# Volume per atom and density of crystals of space group Amm2: calculated values

Scope: 8 crystals of space group Amm2. Quantities: volume per atom and density. Method: PBE, run in the unnamed plane-wave code. No calculation is needed for the mean atomic mass, which follows from the formula.

```json
[
  {"crystal": "B5As2", "volume per atom (Å³)": 12.4, "density (g/cm³)": 3.91, "mean atomic mass (u)": 29.13},
  {"crystal": "Zr3TiSi8", "volume per atom (Å³)": 16.2, "density (g/cm³)": 4.66, "mean atomic mass (u)": 45.52},
  {"crystal": "LaMg6Sb", "volume per atom (Å³)": 25.9, "density (g/cm³)": 3.26, "mean atomic mass (u)": 50.81},
  {"crystal": "Ga4AsP3", "volume per atom (Å³)": 21.5, "density (g/cm³)": 4.30, "mean atomic mass (u)": 55.84},
  {"crystal": "MgPtS3", "volume per atom (Å³)": 18.5, "density (g/cm³)": 5.67, "mean atomic mass (u)": 63.11},
  {"crystal": "PbTeS4", "volume per atom (Å³)": 26.3, "density (g/cm³)": 4.87, "mean atomic mass (u)": 77.17},
  {"crystal": "Ge2Sb2Se", "volume per atom (Å³)": 34.5, "density (g/cm³)": 4.50, "mean atomic mass (u)": 93.55},
  {"crystal": "Au3SbS3", "volume per atom (Å³)": 23.2, "density (g/cm³)": 8.27, "mean atomic mass (u)": 115.55}
]
```

As a rule, the mean atomic mass is higher for the crystals whose volume per atom is larger. The tendency does not hold for LaMg6Sb and MgPtS3. Although LaMg6Sb has the larger volume per atom, 25.9 Å³ against 18.5 Å³, its mean atomic mass of 50.81 u is lower than the 63.11 u of MgPtS3. Mean volume per atom: 27.9 Å³ for the 3 crystals that contain antimony, 19.0 Å³ for the rest.